# Crystals that contain aluminium: Poisson's ratio and Debye temperature

This brief covers 8 crystals that contain aluminium. Their Poisson's ratio and Debye temperature, as listed in the table, were calculated with RPBE in VASP. The mean atomic mass requires no calculation beyond the formula and is given for reference.

| crystal | structure | Poisson's ratio | elastic Debye temperature (K) | mean atomic mass (u) |
|---|---|---|---|---|
| AlN | rock salt | 0.1686 | 1154.09 | 20.49 |
| ScAl3N4 | Pm-3m | 0.1842 | 1027.93 | 22.74 |
| Ga3AlAs4 | P-43m | 0.2225 | 333.32 | 66.98 |
| Al3As2P | I-4m2 | 0.2456 | 424.52 | 43.63 |
| Al4AsP3 | P-43m | 0.2495 | 490.92 | 34.47 |
| Ba2TaAlO6 | Fm-3m | 0.2602 | 477.18 | 57.86 |
| AlRu | CsCl type | 0.2747 | 508.08 | 64.03 |
| Al2RhIr | P4/mmm | 0.3028 | 411.40 | 87.27 |

The Poisson's ratio ranges from 0.1686 for AlN to 0.3028 for Al2RhIr. In general, the Poisson's ratio is higher where the mean atomic mass is higher, although the trend is not strict. The tendency does not hold for Ga3AlAs4 compared with Al4AsP3. Although the mean atomic mass of Ga3AlAs4 is higher, 66.98 u as opposed to 34.47 u, its Poisson's ratio of 0.2225 is lower than the 0.2495 of Al4AsP3.